## Poisson's ratio, band gap, bulk modulus and shear modulus across crystals of space group P-43m

We worked through 11 crystals of space group P-43m in the unnamed code, computing the Poisson's ratio, band gap, bulk modulus and shear modulus of each with r2SCAN, and the results went into the table below.

| crystal | Poisson's ratio | band gap (eV) | bulk modulus (GPa) | shear modulus (GPa) |
|---|---|---|---|---|
| ScAl3N4 | 0.2978 | 3.758 | 190 | 89 |
| Sc3AlN4 | 0.3484 | 2.933 | 160 | 54 |
| ZnCd3Se4 | 0.3521 | 1.185 | 55 | 18 |
| Cu4Br3Cl | 0.3994 | 0.923 | 51 | 11 |
| Si3As4 | 0.2139 | 0.678 | 66 | 47 |
| SiGe7 | 0.1938 | 0.506 | 75 | 57 |
| Sc4Au4Ge3Sn | 0.3051 | 0.336 | 106 | 47 |
| GaIn3As4 | 0.2756 | 0.208 | 61 | 32 |
| ZnCd3O4 | 0.4183 | 0.200 | 117 | 20 |
| In4P3N | 0.3045 | 0.000 | 80 | 36 |
| GePb4C3 | 0.2796 | 0.000 | 71 | 37 |

- On the whole, bulk modulus and shear modulus moved together here. Where the bulk modulus was higher, the shear modulus was mostly higher.
- An exception we marked was ZnCd3O4. Its bulk modulus of 117 GPa was higher than the 66 GPa of Si3As4, but its shear modulus of 20 GPa came out lower than the 47 GPa of Si3As4.
- ScAl3N4 stood out with the highest shear modulus of the set, 89 GPa, and Cu4Br3Cl with the lowest shear modulus, 11 GPa.